Computed volume per atom and density of crystals that contain germanium

The table lists the volume per atom and density of 12 crystals that contain germanium, calculated with LDA in VASP 6.6.1. The mean atomic mass is not a calculated result but follows directly from the chemical formula.

| crystal | volume per atom (Å³) | density (g/cm³) | mean atomic mass (u) |
|---|---|---|---|
| Si3Ge3N8 (P-6) | 11.180 | 4.39 | 30 |
| Si3GeSnC3 (Pm) | 13.646 | 4.74 | 39 |
| SiGe5Sn2 (Aem2) | 24.800 | 5.26 | 79 |
| Ti2GeSnC2 (P3m1) | 15.987 | 5.39 | 52 |
| GeSnSe2 (P4/mmm) | 23.555 | 6.16 | 87 |
| Li6Zn2Ni6GeSn (Fmm2) | 11.562 | 6.43 | 45 |
| GeTe (Pnma) | 25.861 | 6.43 | 100 |
| GeSn3C2 (P3m1) | 19.269 | 6.50 | 75 |
| Pt3GeS4 (Pmmm) | 18.774 | 8.69 | 98 |
| Ti2NiPtGe2 (P-4m2) | 15.671 | 8.74 | 82 |
| Pt2Ru2Si3Ge (Pm) | 14.175 | 10.97 | 94 |
| Ir4Si3Ge (R3) | 13.400 | 14.34 | 116 |

Ir4Si3Ge has the highest density in the table, and Si3Ge3N8 has the lowest density. A higher density is, in most cases, accompanied by a higher mean atomic mass.

Compared with GeTe, Ti2NiPtGe2 has a higher density (8.74 g/cm³ against 6.43 g/cm³) but a lower mean atomic mass (82 u against 100 u), contrary to the trend. The lower density of GeTe follows from its larger volume per atom: 25.861 Å³ for GeTe and 15.671 Å³ for Ti2NiPtGe2. This outweighs its heavier atoms. Averaged over the 6 crystals that contain tin, the density is 5.75 g/cm³, against 8.93 g/cm³ for the other crystals. Densities calculated with LDA are usually slightly too high, because its volumes are slightly smaller than measured.